**Calculated ionisation energy, minimum direct gap and electron affinity for films that contain tellurium**

This section reports calculated values of the ionisation energy, minimum direct gap and electron affinity for 6 films that contain tellurium. All calculations were carried out in VASP at the BEEF-vdW level. The crystal structures had been relaxed with HSE06 beforehand.

```
crystal	crystal structure	film	ionisation energy (eV)	minimum direct gap (eV)	electron affinity (eV)
Pb2TeSe(010)	C2/m	17.8 Å	5.0	0.8	4.1
SnPb4TeSe4(010)	R3m	8.7 Å	4.7	1.0	3.8
LaBiTeO2(100)	I4mm	4.0 Å	4.6	1.6	3.1
Mg2Cd3Te3Se2(010)	Cm	6.7 Å	5.7	1.8	3.9
Zn4CdTe4Se(100)	Imm2	4.3 Å	5.7	2.2	3.5
Sr5TeSe4(001)	I4/m	6.3 Å	4.8	2.4	2.4
```

The crystals Sr5TeSe4(001) and Pb2TeSe(010) mark the two ends of the range in minimum direct gap, with 2.4 eV and 0.8 eV, respectively. Ordering the crystals by electron affinity shows that the minimum direct gap mostly runs the other way. Those with a larger electron affinity usually have a smaller minimum direct gap. The trend does not hold for all pairs. The electron affinity of Mg2Cd3Te3Se2(010) is larger than that of SnPb4TeSe4(010) (3.9 eV against 3.8 eV), but its minimum direct gap is larger (1.8 eV against 1.0 eV).